**Calculated maximum shift of a host atom and gap between filled and empty levels, point defects in crystals that contain magnesium**

The table covers 14 point defects in crystals that contain magnesium. Their maximum shift of a host atom and gap between filled and empty levels were not measured but calculated, using PBE as implemented in VASP.

| crystal | crystal structure | defect | max. shift of a host atom (Å) | gap between filled and empty levels (eV) |
|---|---|---|---|---|
| MgSiN2 | Pna2_1 | Mg interstitial, cell of 33 atoms | 1.574 | 1.73 |
| MgZnSe2 | R-3m | H interstitial, cell of 29 atoms | 0.386 | 0.00 |
| MgZnSn2O6 | R3 | Sn vacancy (site 1 of 2), cell of 39 atoms | 0.328 | 0.00 |
| Mg3PN | Pnma | P-on-N antisite, cell of 40 atoms | 0.327 | 1.33 |
| Mg2SeS | F-43m | S vacancy, cell of 31 atoms | 0.300 | 1.47 |
| Mg5Zn3O8 | C2/m | O vacancy (site 3 of 4), cell of 31 atoms | 0.288 | 1.59 |
| MgZnO2 | Cm | O vacancy (site 8 of 8), cell of 31 atoms | 0.263 | 1.41 |
| MgZn4O5 | Cm | Zn vacancy (site 4 of 4), cell of 29 atoms | 0.245 | 0.00 |
| Mg3Zn2O5 | C2/m | O vacancy (next to 2 Mg and 4 Zn), cell of 29 atoms | 0.150 | 1.89 |
| NaMgAs | P4/nmm | Mg-on-Na antisite, −2.4% biaxial strain in the (001) plane, cell of 24 atoms | 0.142 | 0.00 |
| Mg3Zn3SeS5 | P3m1 | Se-on-S antisite (site 5 of 5), cell of 36 atoms | 0.106 | 1.78 |
| MgF2 | Imma | F vacancy (3-fold site), cell of 23 atoms | 0.088 | 0.54 |
| Mg5ZnO6 | P-6m2 | O vacancy (site 2 of 4), cell of 35 atoms | 0.079 | 0.70 |
| MgO | I4/mmm | O vacancy, −1.2% biaxial strain in the (001) plane, cell of 31 atoms | 0.021 | 3.13 |

At the two ends of the range of maximum shift of a host atom stood the Mg interstitial in MgSiN2 with 1.574 Å and the O vacancy in MgO with 0.021 Å. In this set, the gap between filled and empty levels did not follow the maximum shift of a host atom in any clear way. The Sn vacancy in MgZnSn2O6 and the P-on-N antisite in Mg3PN showed that a similar maximum shift of a host atom (0.328 Å against 0.327 Å) need not mean a similar gap between filled and empty levels: they had 0.00 eV and 1.33 eV.